## Crystals that contain bromine compared by formation energy and minimum direct gap

The following table gives formation energy and minimum direct gap for each of 12 crystals that contain bromine, as calculated at the PBEsol level in GPAW.

| crystal | structure | formation energy (eV/atom) | minimum direct gap (eV) |
|---|---|---|---|
| Rb5Br2Cl3 | Immm | −1.94 | 4.4 |
| Cs2BrF | P4/mmm | −2.14 | 4.3 |
| CsRbBr2 | P4/mmm | −1.87 | 4.1 |
| RbMgHBr2 | Pmmm | −1.25 | 4.0 |
| Cs2NaBr3 | P-3m1 | −1.80 | 4.0 |
| Mg2BrCl3 | P-6m2 | −1.65 | 2.9 |
| MgAgHBr2 | P2/m | −0.60 | 2.6 |
| CsBr2Cl | P4/mmm | −1.15 | 1.7 |
| RbBr2Cl | P4/mmm | −1.11 | 1.6 |
| Rb4PtSnBr12 | P-3m1 | −1.24 | 1.3 |
| Rb2Li2AsBr | R3m | −0.69 | 0.4 |
| Mg2SbBr | P-6m2 | −0.69 | 0.2 |

The formation energy and the minimum direct gap tend to move in opposite directions: a higher formation energy usually comes with a smaller minimum direct gap. Not every pair follows the rule. For MgAgHBr2 the formation energy is −0.60 eV/atom and for Rb4PtSnBr12 it is −1.24 eV/atom, yet the minimum direct gap of MgAgHBr2 (2.6 eV) is larger than that of Rb4PtSnBr12 (1.3 eV). Averaged over the 4 crystals that contain caesium, the minimum direct gap is 3.5 eV. For the remaining crystals the average is 2.2 eV.